Below you will find 8 oxygen vacancies in crystals that contain oxygen, each with its gap between filled and empty levels, outward shift of the neighbours and maximum shift of a host atom. These numbers were calculated, not measured: the method is PBEsol, and the program is VASP 6.6.1.

| crystal | crystal structure | defect | gap between filled and empty levels (eV) | mean outward shift of neighbours (Å) | max. shift of a host atom (Å) |
|---|---|---|---|---|---|
| NaCaSiHO4 | P2_1 | O vacancy (site 1 of 4), cell of 31 atoms | 3.078 | -0.137 | 0.3 |
| Zn2AlGa3O8 | R-3m | O vacancy (next to 3 Ga and 1 Zn), cell of 27 atoms | 1.451 | -0.109 | 0.3 |
| Na2MoO4 | spinel | O vacancy, cell of 27 atoms | 1.420 | 0.345 | 0.3 |
| SiGeSnO6 | P1 | O vacancy (site 1 of 6), cell of 26 atoms | 2.874 | -0.185 | 0.5 |
| Al3InO6 | R3 | O vacancy (4-fold site), cell of 39 atoms | 2.648 | -0.053 | 0.5 |
| MoPO5 | P4/n | O vacancy (1-fold site), cell of 27 atoms | 0.272 | 0.527 | 0.5 |
| Ba2ZrSnO6 | I4/m | O vacancy (site 2 of 2), cell of 29 atoms | 2.466 | -0.040 | 0.3 |
| ZrO2 | C2/m | O vacancy (site 2 of 4), cell of 35 atoms | 1.047 | 0.004 | 0.1 |

- Of all the crystals in the table, the O vacancy in MoPO5 has the largest outward shift of the neighbours, 0.527 Å, and the O vacancy in SiGeSnO6 has the smallest, -0.185 Å.
- There is a tendency here: a larger gap between filled and empty levels usually goes along with a smaller outward shift of the neighbours.
- The trend is not followed by the O vacancy in NaCaSiHO4 and the O vacancy in SiGeSnO6. The gap between filled and empty levels of the O vacancy in NaCaSiHO4 is larger (3.078 eV, against 2.874 eV for the O vacancy in SiGeSnO6), while the outward shift of the neighbours of the O vacancy in NaCaSiHO4, at -0.137 Å, is larger than the -0.185 Å of the O vacancy in SiGeSnO6.